## Results: ionisation energy, band gap, electron affinity and mean nearest-neighbour distance of single layers

For 6 single layers, the ionisation energy, band gap, electron affinity and mean nearest-neighbour distance were computed with r2SCAN using the unnamed code, and the results are collected in the following table.

| crystal | ionisation energy (eV) | band gap (eV) | electron affinity (eV) | mean nearest-neighbour distance (Å) |
|---|---|---|---|---|
| PbSeO3 | 6.173 | 4.317 | 1.855 | 1.82 |
| BaSrI2F2 | 7.113 | 5.042 | 2.071 | 2.86 |
| GePbS2 | 4.619 | 1.685 | 2.934 | 2.49 |
| SiSe2 | 6.207 | 3.096 | 3.111 | 2.28 |
| InClO | 8.082 | 3.367 | 4.715 | 2.27 |
| Ta2PdS5 | 5.665 | 0.204 | 5.461 | 2.44 |

When the crystals are compared in pairs, the one with the larger band gap usually has the smaller electron affinity. This does not hold for InClO compared with GePbS2. With a larger band gap, 3.367 eV versus 1.685 eV, InClO nonetheless has a larger electron affinity, 4.715 eV versus 2.934 eV. Of the crystals listed, BaSrI2F2 has the largest band gap, 5.042 eV, and Ta2PdS5 has the smallest band gap, 0.204 eV.